# Computed mean nearest-neighbour distance and density of crystals of space group Pmmm

We calculated the mean nearest-neighbour distance and density of 8 crystals of space group Pmmm with SevenNet-l3i5. The calculations were run in SevenNet, and the results are collected in the table below. The mean atomic mass listed here follows from the formula alone and is not an output of the calculations.

| crystal | mean nearest-neighbour distance (Å) | mean atomic mass (u) | density (g/cm³) |
|---|---|---|---|
| Sc3InN4 | 2.265 | 38 | 5.313 |
| FeNi2Pt | 2.526 | 92 | 12.379 |
| FeCoPt2 | 2.622 | 126 | 15.712 |
| Pb4SeS3 | 3.011 | 125 | 7.484 |
| Zr3HfSe8 | 2.828 | 90 | 6.360 |
| Ti2CoCu2Pt2Ru | 2.611 | 97 | 11.619 |
| Co2AgIr | 2.556 | 104 | 12.629 |
| HfTi2VO8 | 1.978 | 38 | 5.638 |

Of the crystals listed, Pb4SeS3 has the largest mean nearest-neighbour distance, at 3.011 Å, and HfTi2VO8 has the smallest mean nearest-neighbour distance, at 1.978 Å. As a rule, crystals with a larger mean nearest-neighbour distance also have a higher mean atomic mass, though the tendency is not strict. One exception is Zr3HfSe8. Its mean nearest-neighbour distance is larger than that of Co2AgIr (2.828 Å against 2.556 Å), yet its mean atomic mass is lower (90 u against 104 u).